## Table of volume per atom and density for crystals of space group C222

For 9 crystals of space group C222, the table shows the volume per atom and density. These were obtained from PET-OMAD-S calculations in UPET 0.3.1. The mean atomic mass in the table was not calculated. It is taken from the formula.

```
crystal,volume per atom (Å³),density (g/cm³),mean atomic mass (u)
WMo2Sn6,19.09,10.517,120.9
AuSn8Sb,26.59,7.921,126.8
TiTaSiC3,12.42,6.530,48.8
ZrTaNb2Si8,14.81,6.381,56.9
ZrHfTi2O8,12.64,5.401,41.1
Mg2ZnCd3Te6,32.83,5.128,101.4
Ti2NbVSi8,13.62,4.718,38.7
Ga6AsP5,20.51,4.374,54.0
ZrSi2O6,17.12,2.623,27.0
```

As a tendency, the density is higher in crystals whose mean atomic mass is higher. This does not hold for every pair. The tendency fails for Mg2ZnCd3Te6 and TiTaSiC3. Of the two, Mg2ZnCd3Te6 has the higher mean atomic mass, with 101.4 u against 48.8 u. But the density of Mg2ZnCd3Te6 is lower: 5.128 g/cm³ against 6.530 g/cm³. Mg2ZnCd3Te6 has the heavier atoms, yet it is the less dense of the two. The reason is the volume per atom, 32.83 Å³ for Mg2ZnCd3Te6 and 12.42 Å³ for TiTaSiC3. The extra room more than makes up for the extra mass. Not every crystal here has been made. Calculations of this kind cannot tell whether it can be. Some are known only on paper.